Let me start with what is in the table: 19 films with (100) faces and their surface energy and work function, each value from a VASP 6.6.1 calculation with PBEsol.

| crystal | crystal structure | film | surface energy (J/m²) | work function (eV) |
|---|---|---|---|---|
| Co2NiPt3(100) | C2/m | 19.6 Å | 2.09 | 5.49 |
| MnCoB2(100) | Pmn2_1 | 7.5 Å | 3.37 | 5.08 |
| CoNiSi4(100) | Pmmn | 5.6 Å | 1.85 | 4.97 |
| Al3InAs4(100) | I4/mmm | 5.4 Å | 0.40 | 4.93 |
| NiSi2(100) | I4/mcm | 5.5 Å | 1.40 | 4.82 |
| Co2C(100) | Pnnm | 10.7 Å | 2.82 | 4.77 |
| NbAs(100) | I4_1md | 5.2 Å | 2.58 | 4.60 |
| CdCoAs(100) | P4/nmm | 6.0 Å | 0.86 | 4.54 |
| W3Si4Ge2(100) | Fmm2 | 6.9 Å | 2.31 | 4.43 |
| YSc2In3N6(100) | C2/m | 14.7 Å | 2.19 | 4.33 |
| AlGa(100) | C2/m | 4.7 Å | 0.73 | 4.30 |
| SrCu2Sb2(100) | P4/nmm | 6.8 Å | 0.70 | 4.12 |
| WMo5(100) | P2/m | 5.4 Å | 3.45 | 4.07 |
| LaRhSi3(100) | I4mm | 8.5 Å | 1.36 | 4.03 |
| SrCu2Ge2(100) | I4/mmm | 6.3 Å | 1.15 | 3.94 |
| ZrHfTi2N2(100) | Cmmm | 10.4 Å | 2.23 | 3.63 |
| Al4RuOs(100) | C2/m | 4.2 Å | 1.96 | 3.42 |
| ZrHfC2(100) | P4/nmm | 6.6 Å | 3.60 | 3.22 |
| Ti5VN6(100) | C2/m | 6.3 Å | 1.34 | 2.93 |

Sorting these crystals by work function tells us nothing clear about their surface energy. The 3 crystals that contain nickel have a mean work function of 5.09 eV, and the rest a mean of 4.15 eV.